Crystals of space group Pmc2_1: mean nearest-neighbour distance, transverse speed of sound and longitudinal speed of sound

For 11 crystals of space group Pmc2_1, the mean nearest-neighbour distance, transverse speed of sound and longitudinal speed of sound were calculated with PET-OMAD-S, using UPET. The results are collected in the table that follows.

```
crystal       mean nearest-neighbour distance (Å)  transverse speed of sound (km/s)  longitudinal speed of sound (km/s)
Zr2SiC                                      2.334                               4.1                               7.015
ZrPtSi2                                     2.540                               2.6                               5.067
Nb3BC                                       2.160                               4.3                               7.335
TiVGa5                                      2.655                               3.1                               5.287
Pd2SiGe                                     2.457                               2.5                               5.029
PdPtSiGe                                    2.456                               2.2                               4.588
PdPtGe2                                     2.483                               2.1                               4.285
GaAlSb2                                     2.647                               2.3                               4.143
NbWO5                                       1.839                               2.2                               3.383
Zr2WMoSi4Ge4                                2.719                               3.4                               5.908
PdPtSi2                                     2.424                               2.4                               4.998
```

Knowing the mean nearest-neighbour distance of one of these crystals says little about its longitudinal speed of sound. The mean nearest-neighbour distance ranges from 1.839 Å for NbWO5 to 2.719 Å for Zr2WMoSi4Ge4.